A look at minimum direct gaps in crystals of space group I-4 that contain sulfur

None of the values below were measured. The minimum direct gaps of these 10 crystals of space group I-4 that contain sulfur were calculated with PBEsol in GPAW 26.7.0. Before these calculations, the crystal structures had been relaxed with r2SCAN. The mean atomic mass is not a result of the calculations. It follows directly from the chemical formula.

| crystal | mean atomic mass (u) | minimum direct gap (eV) |
|---|---|---|
| ZrSnS4 | 56.4 | 1.41 |
| BeAg2SnS4 | 59.0 | 0.90 |
| ZnCu2SiS4 | 43.6 | 1.53 |
| Na2BeSnS4 | 37.7 | 2.32 |
| ScTlAg2S4 | 74.2 | 0.92 |
| InPS4 | 45.7 | 2.43 |
| AlTlAg2S4 | 71.9 | 0.49 |
| MoSnS4 | 57.1 | 0.21 |
| Al2CuAuS4 | 55.3 | 1.13 |
| ZnGa2S4 | 47.6 | 2.32 |

- Where the minimum direct gap is larger, the mean atomic mass is mostly lower.
- Not every pair fits. With a minimum direct gap of 0.92 eV, ScTlAg2S4 is ahead of MoSnS4 at 0.21 eV, but its mean atomic mass of 74.2 u is higher than the 57.1 u of MoSnS4.
- On average, the minimum direct gap comes to 0.77 eV for the 3 crystals that contain silver, and to 1.62 eV for the rest.